**Computed bulk modulus, Debye temperature and elastic constant C11, crystals that contain hafnium**

For 10 crystals that contain hafnium, the bulk modulus, Debye temperature and elastic constant C11 below were calculated with MACE-MPA-0 in MACE.

| crystal | structure | bulk modulus (GPa) | elastic Debye temperature (K) | C11 (GPa) |
|---|---|---|---|---|
| HfAl2SnO6 | P4/mmm | 192.1 | 603.71 | 314.92 |
| HfNbSi2O8 | I-4m2 | 203.5 | 589.48 | 346.07 |
| Mg4HfSiO8 | F-43m | 149.4 | 572.51 | 224.40 |
| Hf3CN2 | I4/mmm | 290.8 | 519.49 | 520.42 |
| HfGe2SnO6 | P4/m | 158.3 | 454.85 | 222.78 |
| ZrHfWN3 | P3m1 | 267.5 | 426.79 | 410.59 |
| HfAlWC | R3m | 184.2 | 354.22 | 298.78 |
| SrHfS3 | cubic perovskite | 74.2 | 315.89 | 146.41 |
| Hf2NbSiC4 | P3m1 | 139.9 | 311.61 | 187.00 |
| Mg7Hf | Fm-3m | 42.8 | 296.12 | 53.70 |

At 290.8 GPa, the bulk modulus of Hf3CN2 is the highest. At 42.8 GPa, that of Mg7Hf is the lowest. As a tendency, the elastic constant C11 is higher where the bulk modulus is higher. The tendency does not hold for HfGe2SnO6 against Mg4HfSiO8. With a bulk modulus of 158.3 GPa against 149.4 GPa, HfGe2SnO6 still has an elastic constant C11 of 222.78 GPa, which is lower than the 224.40 GPa of Mg4HfSiO8.